Using r2SCAN in the unnamed code, we computed the band gap and lattice parameter c of 6 crystals of space group Imma that contain nitrogen. The table summarizes what came out. The mean atomic mass in the table is not a calculated result. It follows directly from the formula.

```
crystal  band gap (eV)  c (Å)  mean atomic mass (u)
WMoN               0.0  8.190                  97.9
TiMoN              0.0  7.995                  52.6
Si2GeN4            2.5  7.897                  26.4
VMoN               0.0  7.814                  53.6
ScInN2             1.2  6.467                  46.9
LaHfNO2            2.7  5.792                  72.7
```

Sorting by band gap and by lattice parameter c gives broadly opposite orders, since crystals with a larger band gap tend to have a smaller lattice parameter c. A counterexample: Si2GeN4 (band gap 2.5 eV, lattice parameter c 7.897 Å) and VMoN (band gap 0.0 eV, lattice parameter c 7.814 Å). The band gap of Si2GeN4 is larger, yet its lattice parameter c is larger. The 3 crystals that contain molybdenum have a mean band gap of 0.0 eV. The others average 2.1 eV.